Calculated effective hole mass and isotopically pure lattice thermal conductivity at 300 K for crystals of three elements

Below are effective hole mass and isotopically pure lattice thermal conductivity at 300 K for 9 crystals of three elements. All values come from r2SCAN calculations run in the unnamed code.

| crystal | hole mass (mₑ) | lattice thermal conductivity at 300 K, single isotopes (W/(m K)) |
|---|---|---|
| Ag2SiTe3 (Cmc2_1) | 0.520 | 1 |
| CuAsS2 (Pnma) | 0.963 | 3 |
| Ba3SeS2 (P-3m1) | 0.621 | 4 |
| LaTaO4 (P2/c) | 1.882 | 6 |
| CdZnS2 (P3m1) | 0.497 | 7 |
| HfGe5N8 (R-3m) | 0.446 | 12 |
| ScInN2 (Pmmn) | 0.593 | 13 |
| MgZn3Se4 (P3m1) | 0.377 | 14 |
| Ga6AsN5 (P31m) | 0.394 | 55 |

Isotopically pure lattice thermal conductivity at 300 K and effective hole mass mostly change in opposite directions, with higher isotopically pure lattice thermal conductivities at 300 K going along with smaller effective hole masses. Compare LaTaO4 and Ag2SiTe3. With 6 W/(m K), the isotopically pure lattice thermal conductivity at 300 K of LaTaO4 is higher than the 1 W/(m K) of Ag2SiTe3, yet its effective hole mass, 1.882 mₑ, is larger than 0.520 mₑ. The tendency likewise fails for ScInN2 and CdZnS2. With 13 W/(m K) against 7 W/(m K), ScInN2 has the higher isotopically pure lattice thermal conductivity at 300 K, while its effective hole mass (0.593 mₑ) is larger than that of CdZnS2 (0.497 mₑ). The 3 crystals that contain nitrogen have a mean isotopically pure lattice thermal conductivity at 300 K of 27 W/(m K), the others one of 6 W/(m K). At 55 W/(m K), the isotopically pure lattice thermal conductivity at 300 K of Ga6AsN5 is the highest in the table. At 1 W/(m K), that of Ag2SiTe3 is the lowest.